## Table of volume per atom, density of states near the Fermi level, Fermi velocity and formation energy: crystals with the rock-salt structure

For 11 crystals with the rock-salt structure, the table shows volume per atom, density of states near the Fermi level, Fermi velocity and formation energy. These are results of PBE calculations run in GPAW.

```json
[
  {"crystal": "MoN", "volume per atom (Å³)": 10.16, "DOS within 0.2 eV of the Fermi level (states/eV per atom)": 0.860, "mean Fermi velocity (×10⁵ m/s)": 5.89, "formation energy (eV/atom)": -0.03},
  {"crystal": "CuO", "volume per atom (Å³)": 9.64, "DOS within 0.2 eV of the Fermi level (states/eV per atom)": 0.766, "mean Fermi velocity (×10⁵ m/s)": 4.49, "formation energy (eV/atom)": -0.38},
  {"crystal": "TiP", "volume per atom (Å³)": 15.56, "DOS within 0.2 eV of the Fermi level (states/eV per atom)": 0.663, "mean Fermi velocity (×10⁵ m/s)": 5.02, "formation energy (eV/atom)": -1.12},
  {"crystal": "NiSb", "volume per atom (Å³)": 18.15, "DOS within 0.2 eV of the Fermi level (states/eV per atom)": 0.657, "mean Fermi velocity (×10⁵ m/s)": 8.52, "formation energy (eV/atom)": 0.00},
  {"crystal": "AlSb", "volume per atom (Å³)": 23.76, "DOS within 0.2 eV of the Fermi level (states/eV per atom)": 0.588, "mean Fermi velocity (×10⁵ m/s)": 8.79, "formation energy (eV/atom)": 0.04},
  {"crystal": "CuS", "volume per atom (Å³)": 14.70, "DOS within 0.2 eV of the Fermi level (states/eV per atom)": 0.544, "mean Fermi velocity (×10⁵ m/s)": 7.39, "formation energy (eV/atom)": -0.08},
  {"crystal": "PdSi", "volume per atom (Å³)": 16.22, "DOS within 0.2 eV of the Fermi level (states/eV per atom)": 0.540, "mean Fermi velocity (×10⁵ m/s)": 9.34, "formation energy (eV/atom)": -0.09},
  {"crystal": "CuSe", "volume per atom (Å³)": 17.06, "DOS within 0.2 eV of the Fermi level (states/eV per atom)": 0.534, "mean Fermi velocity (×10⁵ m/s)": 8.05, "formation energy (eV/atom)": -0.06},
  {"crystal": "CuTe", "volume per atom (Å³)": 20.66, "DOS within 0.2 eV of the Fermi level (states/eV per atom)": 0.524, "mean Fermi velocity (×10⁵ m/s)": 9.06, "formation energy (eV/atom)": 0.02},
  {"crystal": "InSe", "volume per atom (Å³)": 25.81, "DOS within 0.2 eV of the Fermi level (states/eV per atom)": 0.515, "mean Fermi velocity (×10⁵ m/s)": 8.15, "formation energy (eV/atom)": -0.44},
  {"crystal": "TiC", "volume per atom (Å³)": 10.19, "DOS within 0.2 eV of the Fermi level (states/eV per atom)": 0.150, "mean Fermi velocity (×10⁵ m/s)": 5.71, "formation energy (eV/atom)": -0.88}
]
```

The smallest volume per atom is that of CuO, 9.64 Å³. The largest is that of InSe, 25.81 Å³. On the whole, the volume per atom is larger where the Fermi velocity is higher. One exception: PdSi has a higher Fermi velocity than InSe, 9.34 ×10⁵ m/s against 8.15 ×10⁵ m/s, but a smaller volume per atom, 16.22 Å³ against 25.81 Å³. For CuSe and InSe the Fermi velocity is nearly equal, 8.05 ×10⁵ m/s against 8.15 ×10⁵ m/s, whilst the volume per atom is 17.06 Å³ against 25.81 Å³. The volume per atom increases step by step in CuO 9.64 Å³, CuS 14.70 Å³, CuSe 17.06 Å³, CuTe 20.66 Å³, a series in which one element descends one group.